Crystals of space group P2/c: band gap, density, volume per atom and formation energy

We consider 9 crystals of space group P2/c. Their band gap, density, volume per atom and formation energy, given in the table, are results of PBEsol calculations carried out in VASP.

\begin{tabular}{lrrrr}
\hline
crystal & band gap (eV) & density (g/cm³) & volume per atom (Å³) & formation energy (eV/atom) \\
\hline
TaAlO4 & 3.62 & 7.5 & 10.065 & -3.03 \\
YNbO4 & 3.38 & 5.7 & 12.014 & -3.30 \\
AlAgW2O8 & 2.00 & 7.7 & 11.387 & -2.12 \\
MgNb2O6 & 0.58 & 4.9 & 11.564 & -2.77 \\
SrCaN & 0.00 & 3.0 & 26.027 & -0.74 \\
TiNiSi4 & 0.00 & 4.6 & 13.091 & -0.38 \\
Mg2ZnPb2 & 0.00 & 7.0 & 25.002 & 0.07 \\
TiSiGe & 0.00 & 5.6 & 14.645 & -0.58 \\
AgAuSn8 & 0.00 & 8.4 & 24.945 & -0.07 \\
\hline
\end{tabular}

A general tendency may be observed here: the higher the formation energy, the smaller, as a rule, the band gap. The tendency does not hold in every case. Compare TaAlO4 and YNbO4: the former has the higher formation energy (-3.03 eV/atom against -3.30 eV/atom), but its band gap is larger (3.62 eV against 3.38 eV). The formation energy ranges from -3.30 eV/atom for YNbO4 to 0.07 eV/atom for Mg2ZnPb2.